Formation energy, band gap, volume per atom and effective electron mass of crystals that contain zinc, a worked exercise

For this exercise we take 15 crystals that contain zinc and tabulate their formation energy, band gap, volume per atom and effective electron mass. Every value was calculated with r2SCAN+rVV10, using the unnamed plane-wave code.

| crystal | structure | formation energy (eV/atom) | band gap (eV) | volume per atom (Å³) | electron mass (mₑ) |
|---|---|---|---|---|---|
| SrZnF4 | Cmc2_1 | -3.44 | 5.096 | 13.42 | 0.535 |
| ZrZnO3 | R-3 | -2.83 | 4.464 | 11.55 | 2.030 |
| Ca3ZnO4 | P4/mmm | -2.80 | 3.006 | 12.70 | 0.409 |
| ZnPbF4 | Cmc2_1 | -2.61 | 4.988 | 13.60 | 0.843 |
| ZnSO4 | F-43m | -1.49 | 5.235 | 19.59 | 0.524 |
| MgZn4S5 | I-4m2 | -1.15 | 2.885 | 19.94 | 0.208 |
| ZnSeO4 | I4_1/a | -1.02 | 2.906 | 11.40 | 0.340 |
| Zn4CdSe2S3 | R3m | -0.89 | 1.823 | 21.65 | 0.157 |
| ZnHgI4 | P-4m2 | -0.76 | 1.980 | 37.91 | 0.263 |
| MgZn4Te5 | I-4m2 | -0.62 | 1.958 | 29.12 | 0.130 |
| ZnSnS2 | P-6m2 | -0.58 | 0.764 | 27.24 | 0.772 |
| ZnPbSe2 | P3m1 | -0.56 | 0.788 | 29.21 | 0.374 |
| ZnMoN2 | P6_3/mmc | -0.49 | 0.496 | 9.70 | 0.529 |
| ZnPbTe2 | P3m1 | -0.34 | 0.627 | 35.82 | 0.318 |
| ZnPb2H6 | P2_1/c | 0.33 | 1.137 | 14.50 | 0.312 |

The band gap and the formation energy broadly move in opposite directions: the crystals with a larger band gap are, for the most part, those with a lower formation energy. This does not hold for every pair. Although the band gap of ZnSO4 (5.235 eV) is larger than that of ZrZnO3 (4.464 eV), the formation energy of ZnSO4 is higher: -1.49 eV/atom against -2.83 eV/atom. The 4 crystals that contain oxygen have a mean band gap of 3.903 eV, while the others average 2.049 eV.